The table below lists the ionisation energy, minimum direct gap and electron affinity of 11 films with (010) faces, all calculated with PBE in GPAW. The crystal structures had been relaxed with PBEsol before these calculations.

```
crystal            crystal structure    film  ionisation energy (eV)  minimum direct gap (eV)  electron affinity (eV)
ZrS2(010)                     P2_1/c  12.7 Å                     4.1                    1.044                     3.4
Sc2Ge2Te3Se2(010)                 Cm   8.5 Å                     4.7                    0.955                     3.8
OsSbSe(010)                   P2_1/c  12.6 Å                     4.7                    0.409                     4.5
Al3SbAsP(010)                     Cm   4.1 Å                     5.4                    1.988                     3.5
Li2AgCl3(010)                   Immm  13.1 Å                     5.5                    2.885                     2.6
PtI2(010)                     P2_1/c  12.8 Å                     5.5                    0.548                     5.0
Li3AlGa2O6(010)                 C2/m  13.0 Å                     5.7                    2.787                     2.9
LiC(010)                        Immm  12.0 Å                     6.1                    2.883                     3.2
PbF2(010)                       Pnma   3.9 Å                     6.5                    4.564                     1.9
SrF2(010)                       Pnma   7.5 Å                     7.3                    6.096                     1.2
SrCl2(010)                      Pnnm  13.3 Å                     7.5                    5.152                     2.4
```

As a rule of thumb for this table, the ionisation energy is higher in crystals whose minimum direct gap is larger. The tendency does not hold everywhere. Compare ZrS2(010) and PtI2(010): the minimum direct gap is 1.044 eV for ZrS2(010) and 0.548 eV for PtI2(010), while the ionisation energy is 4.1 eV for ZrS2(010) and 5.5 eV for PtI2(010), so the ionisation energy of ZrS2(010) is lower. Of the crystals in the table, SrCl2(010) has the highest ionisation energy, at 7.5 eV, and ZrS2(010) has the lowest ionisation energy, at 4.1 eV.